Below are the volume per atom and maximum atomic spin moment of 6 crystals of space group I4/mmm. All values come from PBE+U calculations run in VASP. Calculations of this kind do not show whether all of these crystals can be made. Some exist only on paper.

| crystal | volume per atom (Å³) | max. spin moment of an atom (μB) |
|---|---|---|
| Gd2Cu6P5 | 15.59 | 6.9 |
| BaEu2Ir4Si16 | 18.43 | 6.7 |
| Ba2FeReO6 | 13.82 | 3.7 |
| SrCo6O8 | 14.12 | 2.6 |
| Li2Ni3O3F2 | 9.07 | 1.8 |
| Ba4TiV2O10 | 14.05 | 1.0 |

- The volume per atom and the maximum atomic spin moment tend to rise together: a larger volume per atom usually goes with a larger maximum atomic spin moment.
- BaEu2Ir4Si16 and Gd2Cu6P5 go against this tendency. The volume per atom of BaEu2Ir4Si16 is larger (18.43 Å³ against 15.59 Å³), yet its maximum atomic spin moment is smaller: 6.7 μB against 6.9 μB.
- At nearly equal volume per atom, 13.82 Å³ for Ba2FeReO6 and 14.05 Å³ for Ba4TiV2O10, the two crystals differ clearly in maximum atomic spin moment, with 3.7 μB and 1.0 μB.
- The maximum atomic spin moment is largest for Gd2Cu6P5 (6.9 μB) and smallest for Ba4TiV2O10 (1.0 μB).